### Films that contain niobium: density of states near the Fermi level and work function

The table lists the density of states near the Fermi level and work function of 6 films that contain niobium. All values were calculated with r2SCAN+rVV10 in VASP. The crystal structures were relaxed beforehand with LDA.

| crystal | crystal structure | film | DOS within 0.2 eV of the Fermi level (states/eV per atom) | work function (eV) |
|---|---|---|---|---|
| TaNb2CN2(010) | Immm | 6.6 Å | 0.6 | 3.287 |
| Ta3Nb2(001) | C2/m | 15.4 Å | 1.1 | 3.826 |
| TiNb2Al9(100) | C2/m | 13.6 Å | 0.5 | 4.389 |
| TiTaNbMo3(010) | Cmm2 | 4.5 Å | 1.0 | 4.670 |
| NbSiC2(10-10) | P6_3mc | 8.3 Å | 0.3 | 4.765 |
| Zr2NbB6(11-20) | – | 9 Å, Nb at the surface | 0.3 | 4.895 |

- Crystals with a higher density of states near the Fermi level mostly have a smaller work function. This is a tendency, not a strict rule.
- One exception is Ta3Nb2(001) against TaNb2CN2(010). Ta3Nb2(001) has the higher density of states near the Fermi level (1.1 states/eV per atom against 0.6 states/eV per atom). Yet its work function is larger: 3.826 eV against 3.287 eV.
- The work function is largest for Zr2NbB6(11-20) (4.895 eV). It is smallest for TaNb2CN2(010) (3.287 eV).
- The 3 crystals that contain tantalum have a mean work function of 3.928 eV. The others have a mean of 4.683 eV.